### Crystals that contain caesium, calculated band gaps

Listed below are 11 crystals that contain caesium with their band gaps, as computed with LDA in SIESTA 5.4.2. The structures used here had been relaxed previously with a separate method, PBEsol. The mean atomic mass is determined by the formula and requires no calculation.

<table>
<tr><th>crystal</th><th>band gap (eV)</th><th>mean atomic mass (u)</th></tr>
<tr><td>Cs4VGaAs4 (I222)</td><td>0.000</td><td>95</td></tr>
<tr><td>CsC8 (P6/mmm)</td><td>0.000</td><td>25</td></tr>
<tr><td>Cs2Ge2BrCl5 (Cmmm)</td><td>0.477</td><td>67</td></tr>
<tr><td>Cs4CuRhC4 (P-3m1)</td><td>1.013</td><td>75</td></tr>
<tr><td>Cs2Pb2Br3Cl3 (Pmmm)</td><td>1.440</td><td>103</td></tr>
<tr><td>Cs2Pb2BrCl5 (Cmmm)</td><td>1.789</td><td>94</td></tr>
<tr><td>Cs2O (antifluorite)</td><td>1.807</td><td>94</td></tr>
<tr><td>Cs2TeI3Cl3 (R3m)</td><td>1.830</td><td>98</td></tr>
<tr><td>Cs3ZnCl5 (I4/mcm)</td><td>4.287</td><td>71</td></tr>
<tr><td>CsRbBi2F8 (P2/m)</td><td>4.467</td><td>66</td></tr>
<tr><td>CsHF2 (I4/mcm)</td><td>6.385</td><td>43</td></tr>
</table>

The mean atomic mass of Cs2Ge2BrCl5 (67 u) is close to that of CsRbBi2F8 (66 u). Their band gap, however, differs clearly, at 0.477 eV and 4.467 eV. The values show no systematic dependence of the band gap on the mean atomic mass.